The table below lists the density, mean nearest-neighbour distance and formation energy of 10 crystals of space group Cmcm, calculated with LDA in SIESTA.

```
crystal   density (g/cm³)  mean nearest-neighbour distance (Å)  formation energy (eV/atom)
ZrPb2               11.51                                3.066                      -0.142
ZrSn2                8.22                                2.944                      -0.492
ZrGe2                7.44                                2.665                      -0.706
WO3                  7.06                                1.817                      -2.533
Sn2Te                5.82                                2.819                      -0.013
Ge3Sn                5.47                                2.495                       0.032
LiBiSCl2             5.15                                2.510                      -1.355
Al2SnO5              4.83                                1.877                      -2.771
Si2Te                4.09                                2.418                       0.040
Al2SiO5              3.70                                1.769                      -3.276
```

On the whole, the mean nearest-neighbour distance follows the density, with a higher density usually accompanied by a larger mean nearest-neighbour distance. For WO3 and LiBiSCl2, the tendency is reversed. Although WO3 has the higher density (7.06 g/cm³ against 5.15 g/cm³), its mean nearest-neighbour distance of 1.817 Å is smaller than that of LiBiSCl2, 2.510 Å. For ZrGe2 2.665 Å, ZrSn2 2.944 Å, ZrPb2 3.066 Å, which differ only in one element taken down a group, the mean nearest-neighbour distance grows at each step.

Compared with measurement, the volumes given by LDA are usually slightly small and the densities slightly high.